### Point defects in crystals that contain aluminium: defect formation energy, density of states near the Fermi level and maximum shift of a host atom

I ran 13 point defects in crystals that contain aluminium through VASP at the PBEsol level. The table gives their defect formation energy, density of states near the Fermi level and maximum shift of a host atom.

\begin{tabular}{lrrrrr}
\hline
crystal & crystal structure & defect & defect formation energy (eV) & DOS within 0.4 eV of the Fermi level (states/eV per atom) & max. shift of a host atom (Å) \\
\hline
AlInSbN & R3m & Sb vacancy, cell of 27 atoms & 0.33 & 0.2 & 0.558 \\
AlB2PN2 & Imm2 & N vacancy (next to 4 B), cell of 29 atoms & 4.16 & 0.2 & 0.342 \\
Al4NiCu3 & Pmmm & Cu vacancy (14-fold site), cell of 31 atoms & 0.29 & 0.2 & 0.125 \\
Al5CuWMo & P4/mmm & W vacancy, cell of 31 atoms & 1.33 & 0.3 & 0.139 \\
SrAl4 & I4/mmm & Sr vacancy, cell of 24 atoms & 2.84 & 0.3 & 0.068 \\
Al4CuAu & I422 & Al-on-Cu antisite, cell of 24 atoms & 0.48 & 0.3 & 0.113 \\
Ti5AlSiC3 & R3m & Al-on-Si antisite, cell of 40 atoms & 0.60 & 0.3 & 0.054 \\
Al6Ni2IrRu3 & P4mm & Al-on-Ni antisite (site 2 of 2), cell of 24 atoms & 1.29 & 0.4 & 0.146 \\
Ti3NbAl2C2 & P3m1 & Nb-on-Ti antisite (site 3 of 3), cell of 32 atoms & 0.11 & 0.4 & 0.027 \\
NbAl6W & Cmmm & Al-on-Nb antisite, cell of 32 atoms & 2.42 & 0.4 & 0.063 \\
Al5Ni2 & C2/m & Al vacancy (next to 10 Al and 2 Ni), cell of 27 atoms & 0.53 & 0.4 & 0.231 \\
Al4Ni3Pt & P4/mmm & Al-on-Pt antisite, cell of 32 atoms & 1.74 & 0.4 & 0.058 \\
Ti2Al12WMo & I4/mmm & Al-on-Ti antisite, cell of 32 atoms & 3.12 & 0.4 & 0.036 \\
\hline
\end{tabular}

The Nb-on-Ti antisite in Ti3NbAl2C2 has the lowest defect formation energy here, 0.11 eV. At the other end is the N vacancy in AlB2PN2, with 4.16 eV. I see no clear link between defect formation energy and density of states near the Fermi level in this table. The defects are neutral. Their energies are for atoms exchanged with the pure elements.